The table below has 8 crystals that contain tin in it. The columns are density of states near the Fermi level, maximum atomic spin moment, volume per atom and degree of spin polarisation near the Fermi level. None of it is measured. It all comes from PBEsol runs in VASP.

| crystal | structure | DOS within 0.2 eV of the Fermi level (states/eV per atom) | max. spin moment of an atom (μB) | volume per atom (Å³) | degree of spin polarisation (%) |
|---|---|---|---|---|---|
| NdCuSn | P6_3mc | 2.51 | 3.026 | 22.4 | 88.65 |
| ErCuSn | half-Heusler | 2.65 | 2.591 | 21.8 | 90.48 |
| SmFeNiSn2 | I-4m2 | 2.59 | 5.436 | 20.3 | 60.91 |
| Ti2Ta3Sn2C3 | P3m1 | 0.78 | 0.534 | 17.3 | 27.59 |
| CoAg2Sn | F-43m | 0.72 | 0.900 | 16.0 | 41.17 |
| MnOsSn | P6_3/mmc | 0.87 | 3.230 | 16.0 | 9.92 |
| Cr3Fe3Sn2 | P-6m2 | 0.77 | 2.072 | 13.6 | 14.61 |
| Mn6SiSnC2 | P4/mmm | 0.69 | 0.995 | 10.8 | 37.11 |

For the density of states near the Fermi level, the two ends are ErCuSn at 2.65 states/eV per atom and Mn6SiSnC2 at 0.69 states/eV per atom. Put the volume per atom next to the density of states near the Fermi level. Mostly, when one goes up, so does the other. The trend isn't perfect. Compare NdCuSn with ErCuSn. Volume per atom: 22.4 Å³ and 21.8 Å³. Density of states near the Fermi level: 2.51 states/eV per atom and 2.65 states/eV per atom. So NdCuSn has the larger volume per atom, but its density of states near the Fermi level is lower.

Keep this in mind: some of these crystals exist only on paper. Calculations of this kind do not show which ones can be made.